Using GPAW at the PBEsol level, we computed the surface energy and work function of 10 films with (100) faces that contain oxygen. The table collects these results.

| crystal | crystal structure | film | surface energy (J/m²) | work function (eV) |
|---|---|---|---|---|
| VSnO4(100) | Cmmm | 9.7 Å | 1.195 | 6.7 |
| TaWO4(100) | Cmmm | 3.5 Å | 1.389 | 6.1 |
| TiIrO4(100) | Cmmm | 12.8 Å | 1.451 | 5.9 |
| TiRuO4(100) | Cmmm | 12.9 Å | 1.059 | 5.8 |
| IrWO4(100) | Cmmm | 13.1 Å | 1.784 | 5.7 |
| WMoO4(100) | Cmmm | 13.9 Å | 1.699 | 5.5 |
| HfVO4(100) | P-42_1m | 9.3 Å | 0.941 | 5.1 |
| TiO(100) | C2/m | 16.7 Å | 2.271 | 3.3 |
| HfTa2O6(100) | I4/mmm | 5.3 Å | 1.752 | 3.0 |
| CaCO(100) | I4mm | 9.0 Å | 0.569 | 2.7 |

No crystal in the table exceeds VSnO4(100) in work function (6.7 eV), and none falls below CaCO(100) (2.7 eV). The work function does not follow the surface energy in any recognisable way in this set. With a surface energy of 1.784 J/m² and 1.752 J/m², IrWO4(100) and HfTa2O6(100) are almost alike in this respect. Their work function is not: 5.7 eV against 3.0 eV.